# Computed density, density of states near the Fermi level and lattice parameter a for a set of crystals with the cubic perovskite structure that contain oxygen

The density, density of states near the Fermi level and lattice parameter a given below for 10 crystals with the cubic perovskite structure that contain oxygen were obtained from LAK calculations performed with VASP. Unlike the other columns, the mean atomic mass is obtained from the formula alone and not from the calculations.

```
crystal  density (g/cm³)  mean atomic mass (u)  DOS within 0.2 eV of the Fermi level (states/eV per atom)   a (Å)
AlInO3              6.29                 37.96                                                      0.142  3.6857
LaMnO3              6.56                 48.37                                                      0.102  3.9410
LaFeO3              6.51                 48.55                                                      0.198  3.9555
NdRuO3              7.63                 58.66                                                      1.475  3.9972
BaMoO3              6.79                 56.26                                                      0.419  4.0968
ZrCdO3              5.91                 50.33                                                      0.193  4.1349
BaTaO3              8.56                 73.26                                                      0.255  4.1422
BaNbO3              6.36                 55.65                                                      0.279  4.1715
KBiO3               6.47                 59.21                                                      0.330  4.2349
BaPbO3              7.91                 78.51                                                      0.442  4.3515
```

On the whole, the mean atomic mass tends to be higher where the density of states near the Fermi level is higher. The trend does not hold for BaMoO3 and BaTaO3. The density of states near the Fermi level is higher for BaMoO3 (0.419 states/eV per atom) than for BaTaO3 (0.255 states/eV per atom), but the mean atomic mass of BaMoO3, 56.26 u, is lower than the 73.26 u of BaTaO3.